Crystals with the fcc structure: volume per atom, transverse speed of sound and longitudinal speed of sound

Using CHGNet 0.3.0 as implemented in the chgnet package, the volume per atom, transverse speed of sound and longitudinal speed of sound were calculated for 8 crystals with the fcc structure. The results are shown below.

| crystal | volume per atom (Å³) | transverse speed of sound (km/s) | longitudinal speed of sound (km/s) |
|---|---|---|---|
| Ru | 13.97 | 1.9 | 5.3 |
| Cu | 11.83 | 1.9 | 4.9 |
| Sc | 24.65 | 1.9 | 4.5 |
| Ti | 17.44 | 1.2 | 4.5 |
| Pd | 15.44 | 1.6 | 4.2 |
| Zr | 23.42 | 1.1 | 4.1 |
| Pt | 15.72 | 1.2 | 3.6 |
| Y | 32.93 | 1.4 | 3.4 |

As a rule, the transverse speed of sound and the longitudinal speed of sound rise together here, although the rule need not hold for every pair. Check Y and Zr for yourself. Y has the higher transverse speed of sound (1.4 km/s, against 1.1 km/s for Zr), yet its longitudinal speed of sound (3.4 km/s) is lower than that of Zr (4.1 km/s).